### Results for films that contain oxygen: mean nearest-neighbour distance, ionisation energy and surface energy

Scope: 7 films that contain oxygen. Quantities: mean nearest-neighbour distance, ionisation energy and surface energy. All were calculated with PBE+D4 in CP2K 2026.2.

```
crystal       crystal structure   film  mean nearest-neighbour distance (Å)  ionisation energy (eV)  surface energy (J/m²)
SiO2(001)                rutile  4.0 Å                               1.6572                   7.125                   3.35
Al2O3(0001)                R-3c  6.5 Å                               1.7819                   7.021                   1.96
MgO(11-20)             P6_3/mmc  5.2 Å                               2.0012                   5.139                   1.33
Bi2SeO2(101)             I4/mmm  7.5 Å                               2.3440                   4.762                   0.68
Bi2TeO2(101)             I4/mmm  3.8 Å                               2.3548                   4.755                   0.66
KBrO3(11-20)                R3m  5.9 Å                               1.9153                   6.553                   0.23
CaSO4(110)                F-43m  6.0 Å                               1.6209                   7.418                   0.21
```

Sorting by ionisation energy instead of mean nearest-neighbour distance turns the table exactly upside down. CaSO4(110) has the highest ionisation energy in the table, at 7.418 eV. Bi2TeO2(101) has the lowest, at 4.755 eV.